We have now completed PBE calculations in the unnamed code for 8 point defects in crystals that contain chlorine, and the table below gives the resulting maximum atomic spin moment, distance to the site's neighbours, gap between filled and empty levels and change in volume per atom for each of them.

```
crystal,crystal structure,defect,max. spin moment of an atom (μB),mean distance to neighbours (Å),gap between filled and empty levels (eV),change in volume (%)
Cs2SnCl6,Fm-3m,"Al-doped, cell of 36 atoms",0.113,2.3353,0.00,-1.214
PbSbClO2,Cmcm,"Ga-doped, cell of 30 atoms",0.183,2.1141,0.64,-1.211
KSn2Cl5,I4/mcm,25% In,0.261,2.6182,0.28,0.470
BaSrCa2N2Cl2,R3m,"Se-doped, cell of 32 atoms",0.267,3.0088,0.00,0.591
CsCaCl3,Cmmm,"16.7% Y, −1.5% biaxial strain in the (110) plane",0.328,2.7022,0.00,0.106
CaClF,P6_3/mmc,"Sc-doped, cell of 24 atoms",0.509,2.1360,0.35,1.192
KCl,rock salt,"S-doped, cell of 32 atoms",0.773,3.2371,0.00,0.498
Na3ScCl6,P2_1/c,"Ti-doped, cell of 40 atoms",0.803,2.4491,0.29,-0.641
```

The table suggests that a larger gap between filled and empty levels goes, more often than not, with a smaller distance to the site's neighbours. Against this trend, KSn2Cl5 with 25% In combines a larger gap between filled and empty levels than Al-doped Cs2SnCl6 (0.28 eV versus 0.00 eV) with a distance to the site's neighbours that is larger (2.6182 Å versus 2.3353 Å).